For 12 lead-doped crystals, the substitution energy and change in volume per atom were calculated with PBE using the unnamed code and are given below.

```
crystal    crystal structure                      defect  substitution energy (eV)  change in volume (%)
AlGa3O6                   Cm  Pb-doped, cell of 30 atoms                      4.14                 5.089
NaMnO2                  P2/c  Pb-doped, cell of 32 atoms                      3.60                 4.385
TiNb3N4                 Imm2  Pb-doped, cell of 32 atoms                      7.26                 3.394
GaP                 wurtzite  Pb-doped, cell of 36 atoms                      2.23                 2.554
GaN              zinc blende  Pb-doped, cell of 54 atoms                      4.26                 2.326
AlGaIn2O6              P-6m2  Pb-doped, cell of 30 atoms                      2.44                 2.148
TiAl6Pt2              I4/mmm  Pb-doped, cell of 36 atoms                      2.10                 1.975
ScInO3                   R3c  Pb-doped, cell of 40 atoms                      2.18                 1.354
Al2In3N5                 R3m  Pb-doped, cell of 40 atoms                      2.14                 1.194
YbBiSb                  Amm2  Pb-doped, cell of 36 atoms                      0.35                 0.456
ZrTiInN                P-6m2  Pb-doped, cell of 32 atoms                      0.57                 0.430
Li2MgBi               P4/mmm  Pb-doped, cell of 32 atoms                      0.68                -0.012
```

A larger change in volume per atom mostly goes with a higher substitution energy. Pb-doped AlGa3O6 departs from this trend: its change in volume per atom of 5.089 % exceeds the 3.394 % of Pb-doped TiNb3N4, yet its substitution energy of 4.14 eV is lower than the 7.26 eV of Pb-doped TiNb3N4. A further exception is Pb-doped NaMnO2: its change in volume per atom is larger than that of Pb-doped GaN (4.385 % against 2.326 %), yet its substitution energy is lower (3.60 eV against 4.26 eV). Pb-doped AlGa3O6 has the largest change in volume per atom in the table at 5.089 %, while Pb-doped Li2MgBi has the smallest at -0.012 %.

All defects are neutral, and their energies refer to atoms exchanged with the pure elements.